Computed elastic constant C13, Young's modulus and transverse speed of sound of crystals of space group P-62m

The table lists elastic constant C13, Young's modulus and transverse speed of sound for 8 crystals of space group P-62m. I calculated every value with MACE-MPA-0, running MACE.

```
crystal      C13 (GPa)  Young's modulus (GPa)  transverse speed of sound (km/s)
CoMoSi             238                    286                               3.6
TaPdSi             188                    232                               2.7
TiNiSi             144                    202                               3.7
Ni2As              140                     51                               1.5
Zr6FeS2            131                    144                               2.8
Zr3Al3Cu2Pd         93                    139                               2.9
Y3TiO6              65                     67                               2.5
Hf3Sb2S3            40                     92                               2.1
```

There is a tendency for a higher transverse speed of sound to come with a higher Young's modulus. Zr3Al3Cu2Pd and TaPdSi go the other way. The transverse speed of sound is 2.9 km/s for Zr3Al3Cu2Pd and 2.7 km/s for TaPdSi, so higher for Zr3Al3Cu2Pd, but the Young's modulus of Zr3Al3Cu2Pd is lower, 139 GPa against 232 GPa. On average, the Young's modulus is 240 GPa for the 3 crystals that contain silicon and 99 GPa for the others.